Crystals that contain silicon compared by band gap and mean nearest-neighbour distance

For 15 crystals that contain silicon, the following table gives the band gap and mean nearest-neighbour distance. All values were calculated with PBE+D2, using Quantum ESPRESSO 7.5.

```
crystal,structure,band gap (eV),mean nearest-neighbour distance (Å)
SiO2,Fd-3m,5.39,1.6148
SiO2,Ima2,5.70,1.6198
SiO2,P3_221,5.90,1.6232
Si3N4,P6_3/m,4.32,1.7381
ZnSiN2,R3m,0.70,1.7831
ZnSiN2,P3m1,0.73,1.7853
SiC,zinc blende,1.37,1.8849
Si2GeC,P-4m2,0.00,2.0636
Si5Ge3,P-43m,0.45,2.3614
SiGe,zinc blende,0.54,2.3857
Si3As4,P6_3/m,0.00,2.3906
MoSi2,fluorite,0.00,2.5042
MoSi2,P6/mmm,0.00,2.5081
ZrSi,Pnma,0.00,2.5861
ZrSi,P6_3/mmc,0.00,2.6237
```

Averaged over the 3 crystals that contain oxygen, the band gap is 5.66 eV. Over the remaining crystals it is 0.68 eV. There is a tendency for band gap and mean nearest-neighbour distance to run in opposite directions: a larger band gap generally comes with a smaller mean nearest-neighbour distance. Not every pair fits, however. For SiO2 (P3_221) and SiO2 (Fd-3m) the band gap is 5.90 eV and 5.39 eV, and the mean nearest-neighbour distance is 1.6232 Å and 1.6148 Å, so the larger band gap here goes with the larger mean nearest-neighbour distance. Another counter-example is provided by SiC and ZnSiN2 (R3m). Of the two, SiC has the larger band gap (1.37 eV against 0.70 eV), but its mean nearest-neighbour distance (1.8849 Å) is larger than that of ZnSiN2 (R3m) (1.7831 Å).